Below are 13 films with (100) faces with their band gap, ionisation energy and electron affinity. All values were calculated in GPAW at the r2SCAN level.

| crystal | crystal structure | film | band gap (eV) | ionisation energy (eV) | electron affinity (eV) |
|---|---|---|---|---|---|
| AlInP2(100) | Pmn2_1 | 6.0 Å | 1.47 | 5.739 | 4.268 |
| Cd3Se2S(100) | Imm2 | 4.3 Å | 2.32 | 6.054 | 3.731 |
| Pb2SeS(100) | Pmn2_1 | 6.4 Å | 0.88 | 4.706 | 3.826 |
| K5Br2Cl3(100) | C2/m | 19.9 Å | 4.43 | 6.570 | 2.142 |
| BaClF(100) | P4/nmm | 6.5 Å | 5.32 | 6.034 | 0.716 |
| TiGeO4(100) | I-4m2 | 3.7 Å | 4.01 | 8.482 | 4.473 |
| HfO2(100) | I4_1/amd | 4.0 Å | 4.83 | 7.410 | 2.576 |
| KHF2(100) | I4/mcm | 8.2 Å | 7.74 | 8.591 | 0.847 |
| TlS(100) | I4/mcm | 11.5 Å | 1.32 | 5.897 | 4.578 |
| SiGe(100) | Ama2 | 3.9 Å, H-capped | 2.37 | 5.151 | 2.784 |
| SnSiO4(100) | P-42_1m | 6.8 Å | 2.81 | 8.012 | 5.204 |
| Zn2CdSeS2(100) | I-4m2 | 7.9 Å | 2.27 | 6.085 | 3.815 |
| ZrO2(100) | P4_2/nmc | 9.0 Å | 3.49 | 5.351 | 1.858 |

The largest electron affinity in the table is that of SnSiO4(100) (5.204 eV), the smallest that of BaClF(100) (0.716 eV). Most crystals with a larger electron affinity have a smaller band gap, but the trend is not strict.

Compare TiGeO4(100) with Cd3Se2S(100): TiGeO4(100) has the larger electron affinity (4.473 eV against 3.731 eV) but the larger band gap (4.01 eV against 2.32 eV). SnSiO4(100) and Pb2SeS(100) likewise break the pattern. Although the electron affinity of SnSiO4(100) is larger (5.204 eV against 3.826 eV), its band gap is larger (2.81 eV against 0.88 eV).